# Crystals of space group C2/m, calculated volume per atom and density

The following table contains calculated volume per atom and density for 14 crystals of space group C2/m. The calculations used MACE-MPA-0 as implemented in MACE. The mean atomic mass is determined by the formula and requires no calculation.

| crystal | volume per atom (Å³) | mean atomic mass (u) | density (g/cm³) |
|---|---|---|---|
| Ti3VO8 | 10.6 | 26.9 | 4.19 |
| CoPd | 13.4 | 82.7 | 10.22 |
| V2Cd2O7 | 15.0 | 39.9 | 4.43 |
| Hf5InN6 | 11.9 | 90.9 | 12.73 |
| Ta3NbC4 | 11.3 | 85.5 | 12.61 |
| Cd3CuO4 | 12.8 | 58.1 | 7.55 |
| Co4NiPt2 | 12.6 | 97.8 | 12.91 |
| Zr3Si2O10 | 12.2 | 32.7 | 4.44 |
| WMo3N4 | 9.9 | 66.0 | 11.02 |
| Ni3Se4 | 17.0 | 70.3 | 6.88 |
| CrMoSi4 | 12.9 | 43.4 | 5.58 |
| InAuS2 | 21.3 | 94.0 | 7.32 |
| TiTaSi4 | 14.5 | 56.9 | 6.53 |
| Ca2ScRuO6 | 12.3 | 32.2 | 4.34 |

Crystals with a higher mean atomic mass generally have a higher density as well. Contrary to this tendency, the density of InAuS2 (7.32 g/cm³) is lower than that of WMo3N4 (11.02 g/cm³), even though the mean atomic mass of InAuS2 (94.0 u) is higher than that of WMo3N4 (66.0 u). WMo3N4 has the lighter atoms, yet InAuS2 is less dense. The reason is the larger volume per atom of InAuS2, 21.3 Å³ as against 9.9 Å³. For the 5 crystals that contain oxygen, the density averages 4.99 g/cm³. The remaining crystals average 9.53 g/cm³. Of the crystals listed, Co4NiPt2 has the highest density (12.91 g/cm³) and Ti3VO8 the lowest (4.19 g/cm³).